Using the unnamed code with PBE, I calculated the maximum gap near the Fermi level, change in volume per atom and maximum atomic spin moment of 8 point defects in crystals that contain magnesium, and these are the values.

| crystal | crystal structure | defect | max. gap near the Fermi level (eV) | change in volume (%) | max. spin moment of an atom (μB) |
|---|---|---|---|---|---|
| MgZnO2 | P3m1 | Ag-doped, cell of 36 atoms | 1.3 | 1.698 | 0.3 |
| MgSeO4 | Cmcm | Nb-doped, cell of 36 atoms | 2.9 | 1.535 | 0.2 |
| Mg2SiSnO6 | R3 | Al-doped, cell of 70 atoms | 3.4 | 0.740 | 0.0 |
| MgS | rock salt | P-doped, cell of 54 atoms | 2.2 | 0.369 | 0.3 |
| MgZn2O3 | Cmc2_1 | 8.33% N | 1.1 | 0.279 | 0.4 |
| Mg2SiO4 | spinel | Cu-doped, cell of 56 atoms | 3.1 | 0.172 | 0.6 |
| MgZn3O4 | Cm | Cu-doped, cell of 32 atoms | 0.4 | -0.036 | 0.6 |
| Mg2Zn3O5 | Imm2 | Cu-doped, cell of 30 atoms | 0.6 | -0.206 | 0.6 |

Crystals with a larger change in volume per atom mostly have a smaller maximum atomic spin moment. Compared with Al-doped Mg2SiSnO6, Ag-doped MgZnO2 has a larger change in volume per atom (1.698 % against 0.740 %) and still a maximum atomic spin moment that is larger (0.3 μB against 0.0 μB).